The table below covers 12 crystals that contain niobium. Its columns give the density, volume per atom and minimum direct gap. None of these values was measured. They come from LDA calculations in Quantum ESPRESSO.

| crystal | density (g/cm³) | volume per atom (Å³) | minimum direct gap (eV) |
|---|---|---|---|
| NbRuSb (half-Heusler) | 9.30 | 18.8 | 1.38 |
| NbCoSn (half-Heusler) | 9.00 | 16.6 | 1.30 |
| NbFeSb (half-Heusler) | 8.98 | 16.7 | 1.25 |
| ScNbCo2Sb2 (R3m) | 8.13 | 17.0 | 1.22 |
| NaZrNbPbO6 (F-43m) | 6.52 | 13.0 | 2.52 |
| K2TaNbO6 (Fm-3m) | 6.01 | 12.4 | 1.80 |
| YNbO4 (C2/c) | 5.80 | 11.7 | 3.69 |
| KNbO3 (cubic perovskite) | 4.84 | 12.4 | 2.20 |
| KNbO3 (P4mm) | 4.83 | 12.4 | 2.41 |
| LiNbO3 (C2/m) | 4.31 | 11.4 | 3.54 |
| K2Li8TaNbO10 (P1) | 4.17 | 10.3 | 4.18 |
| Nb2O5 (I4/mmm) | 3.42 | 18.5 | 0.99 |

The largest minimum direct gap belongs to K2Li8TaNbO10 (4.18 eV). The smallest minimum direct gap belongs to Nb2O5 (0.99 eV). The minimum direct gap and the volume per atom mostly move in opposite directions here. Where the minimum direct gap is larger, the volume per atom is usually smaller. The tendency does not always hold. For NbRuSb the minimum direct gap is 1.38 eV, for NbFeSb it is 1.25 eV. The volume per atom of NbRuSb is 18.8 Å³, which is larger than the 16.7 Å³ of NbFeSb. Among the crystals that contain oxygen, 8 in all, the mean minimum direct gap is 2.67 eV. Among the others it is 1.29 eV.

One known trend: LDA gives slightly smaller volumes than measured. The densities it gives are then slightly too high.